**Computed shear modulus and density of crystals that contain calcium**

Here 6 crystals that contain calcium appear with their shear modulus and density, each computed with SCAN using VASP.

| crystal | shear modulus (GPa) | density (g/cm³) |
|---|---|---|
| Ca4TeS3 (Pm-3m) | 40.39 | 3.136 |
| CaCl2 (fluorite) | 11.20 | 2.473 |
| CaPd (CsCl type) | 17.62 | 5.693 |
| CaZrAl2O6 (P4/mmm) | 154.07 | 4.825 |
| CsCaCl3 (cubic perovskite) | 16.66 | 2.970 |
| CaF2 (fluorite) | 45.26 | 3.258 |

The shear modulus peaks at 154.07 GPa for CaZrAl2O6 and bottoms out at 11.20 GPa for CaCl2. A higher shear modulus tends to go with a higher density. Compare CaF2 with CaPd: CaF2 has the higher shear modulus (45.26 GPa versus 17.62 GPa) but the lower density (3.258 g/cm³ versus 5.693 g/cm³).